## Calculated change in volume per atom and density of states near the Fermi level of tin-doped crystals that contain platinum

The table below lists the change in volume per atom and density of states near the Fermi level of 7 tin-doped crystals that contain platinum, calculated with PBEsol in the unnamed plane-wave code.

```
crystal     crystal structure                      defect  change in volume (%)  DOS within 0.4 eV of the Fermi level (states/eV per atom)
Al2Pt            antifluorite  Sn-doped, cell of 48 atoms                   1.5                                                        0.4
Pt2PbO4                   P-1  Sn-doped, cell of 28 atoms                   1.8                                                        0.2
LaGa2PtIr                Cmme  Sn-doped, cell of 30 atoms                   1.4                                                        0.5
NiPt5SiGe3               Amm2  Sn-doped, cell of 30 atoms                   1.4                                                        0.4
Al6Ni2CuPt               P3m1  Sn-doped, cell of 30 atoms                   1.6                                                        0.2
In2Pt            antifluorite  Sn-doped, cell of 24 atoms                   3.3                                                        0.4
InPt7                   Fm-3m  Sn-doped, cell of 32 atoms                   0.2                                                        1.0
```

Of all entries, Sn-doped In2Pt has the largest change in volume per atom at 3.3 %, while Sn-doped InPt7 has the smallest at 0.2 %. Crystals with a higher density of states near the Fermi level mostly have a smaller change in volume per atom, though not in every case. One exception: Sn-doped In2Pt has the higher density of states near the Fermi level (0.4 states/eV per atom against 0.2 states/eV per atom for Sn-doped Al6Ni2CuPt), yet its change in volume per atom (3.3 %) is larger than that of Sn-doped Al6Ni2CuPt (1.6 %).